**Lattice parameter c and volume per atom across crystals of the CdI2 type that contain platinum**

Here we report the lattice parameter c and volume per atom for 9 crystals of the CdI2 type that contain platinum, all calculated with MACE-MPA-0 using MACE.

| crystal | c (Å) | volume per atom (Å³) |
|---|---|---|
| PtRu2 | 6.737 | 14.55 |
| Cu2Pt | 6.385 | 13.51 |
| PtTe2 | 5.450 | 26.10 |
| Fe2Pt | 6.468 | 13.74 |
| Ag2Pt | 7.249 | 16.85 |
| Al2Pt | 6.151 | 15.86 |
| Co2Pt | 6.330 | 12.95 |
| Pd2Pt | 6.889 | 15.49 |
| Ni2Pt | 6.274 | 12.87 |

Across these crystals, the volume per atom and the lattice parameter c do not relate in any obvious pattern. The volume per atom ranges from 12.87 Å³ for Ni2Pt to 26.10 Å³ for PtTe2.